Calculated surface energy, mean nearest-neighbour distance and density of states near the Fermi level of films with (110) faces that contain tin

Listed here are 13 films with (110) faces that contain tin together with their surface energy, mean nearest-neighbour distance and density of states near the Fermi level, as calculated in the unnamed code at the PBEsol level.

| crystal | crystal structure | film | surface energy (J/m²) | mean nearest-neighbour distance (Å) | DOS within 0.2 eV of the Fermi level (states/eV per atom) |
|---|---|---|---|---|---|
| VCo2Sn(110) | Heusler | 4.2 Å | 1.5 | 2.336 | 1.295 |
| Fe3Sn(110) | Fm-3m | 4.2 Å | 1.6 | 2.455 | 0.896 |
| CoRu2Sn(110) | Heusler | 4.3 Å | 1.7 | 2.484 | 1.591 |
| NiSn(110) | Pnma | 9.6 Å | 1.5 | 2.506 | 0.512 |
| MnNi2Sn(110) | Heusler | 6.3 Å | 1.5 | 2.512 | 0.605 |
| Ni3Sn2Bi2(110) | C2/m | 7.7 Å | 0.9 | 2.552 | 0.494 |
| MgNi2Sn(110) | Heusler | 8.6 Å | 1.2 | 2.566 | 0.556 |
| Cu2AuSn3(110) | C2/m | 12.4 Å | 0.9 | 2.608 | 0.427 |
| CuSn4(110) | Ccce | 11.1 Å | 0.6 | 2.655 | 0.463 |
| PtSn4(110) | Ccce | 8.4 Å | 0.7 | 2.690 | 0.465 |
| PtSnTe4(110) | Imma | 8.5 Å | 0.3 | 2.693 | 0.284 |
| Ti3Sn(110) | Fm-3m | 9.2 Å | 1.6 | 2.743 | 1.199 |
| Ti2ZnSn(110) | Pmmm | 11.8 Å | 1.4 | 2.774 | 1.057 |

The density of states near the Fermi level ranges from 0.284 states/eV per atom for PtSnTe4(110) to 1.591 states/eV per atom for CoRu2Sn(110). The density of states near the Fermi level and the surface energy tend to go up and down together across the table. Fe3Sn(110) does not follow this pattern: its surface energy is higher than that of VCo2Sn(110) (1.6 J/m² against 1.5 J/m²), yet its density of states near the Fermi level is lower (0.896 states/eV per atom against 1.295 states/eV per atom). Comparing NiSn(110) with Ti2ZnSn(110) gives a further exception. Although the surface energy is higher for NiSn(110) (1.5 J/m²) than for Ti2ZnSn(110) (1.4 J/m²), the density of states near the Fermi level of NiSn(110) (0.512 states/eV per atom) is lower than that of Ti2ZnSn(110) (1.057 states/eV per atom).